**Copper vacancies: density of states near the Fermi level and defect formation energy**

I ran PBE calculations in VASP for 19 copper vacancies, and the table collects the resulting density of states near the Fermi level and defect formation energy.

```
crystal,crystal structure,defect,DOS within 0.4 eV of the Fermi level (states/eV per atom),defect formation energy (eV)
CuPt,P4/mmm,"Cu vacancy (next to 12 Cu), cell of 23 atoms",0.804,0.95
Zr2CuOs,P4/mmm,"Cu vacancy, cell of 31 atoms",0.769,1.08
CuAg2Mo2,I4mm,"Cu vacancy, cell of 24 atoms",0.738,1.22
CuW,P4/mmm,"Cu vacancy, cell of 31 atoms",0.707,1.97
Co2CuS4,spinel,"Cu vacancy, cell of 27 atoms",0.586,1.29
In2CuO4,spinel,"Cu vacancy, cell of 27 atoms",0.567,2.92
BaGa4Cu3,P4/mmm,"Cu vacancy (8-fold site), cell of 31 atoms",0.460,0.72
Al4CuPtIr2,Pm,"Cu vacancy, cell of 31 atoms",0.458,0.71
Al4CuRh,I422,"Cu vacancy, cell of 23 atoms",0.442,1.09
Cu2MoSnS6,R3,"Cu vacancy (3-fold site), cell of 29 atoms",0.418,1.18
Cu6SeS5,P3m1,"Cu vacancy (site 1 of 6), cell of 35 atoms",0.399,0.43
NiCu5Sn2,Pmm2,"Cu vacancy (site 2 of 3), cell of 31 atoms",0.388,0.46
CuSi2P3,P3m1,"Cu vacancy, cell of 23 atoms",0.367,1.14
CuAu6,R-3m,"Cu vacancy, cell of 27 atoms",0.309,0.63
InCuAu2,P4/mmm,"Cu vacancy, +1% biaxial strain in the (001) plane, cell of 31 atoms",0.305,0.04
AlCu3,Fm-3m,"Cu vacancy (next to 4 Al and 4 Cu), cell of 31 atoms",0.288,0.42
Al3CuPt,P-3m1,"Cu vacancy, cell of 29 atoms",0.201,0.66
Cu3P,P-3c1,"Cu vacancy (next to 3 P), cell of 23 atoms",0.186,0.01
CuSnPF,P4/mmm,"Cu vacancy, cell of 31 atoms",0.173,-0.24
```

If I sort the table by defect formation energy, the Cu vacancy in In2CuO4 comes out on top at 2.92 eV and the Cu vacancy in CuSnPF at the bottom at -0.24 eV. I see a general tendency for the defect formation energy to be higher when the density of states near the Fermi level is higher. It is a tendency, not a law. The tendency does not hold for the Cu vacancy in CuPt compared with the Cu vacancy in In2CuO4. Although the density of states near the Fermi level of the Cu vacancy in CuPt is higher (0.804 states/eV per atom against 0.567 states/eV per atom), its defect formation energy, 0.95 eV, is lower than the 2.92 eV of the Cu vacancy in In2CuO4. A further case is the Cu vacancy in Al4CuPtIr2 compared with the Cu vacancy in CuSi2P3. Here the Cu vacancy in Al4CuPtIr2 has the higher density of states near the Fermi level (0.458 states/eV per atom, against 0.367 states/eV per atom for the Cu vacancy in CuSi2P3), and still its defect formation energy of 0.71 eV is lower than the 1.14 eV I obtained for the Cu vacancy in CuSi2P3. The 3 crystals that contain phosphorus average 0.30 eV in defect formation energy. The remaining ones average 0.99 eV. I treat the defects as neutral and quote their energies for atoms exchanged with the pure elements.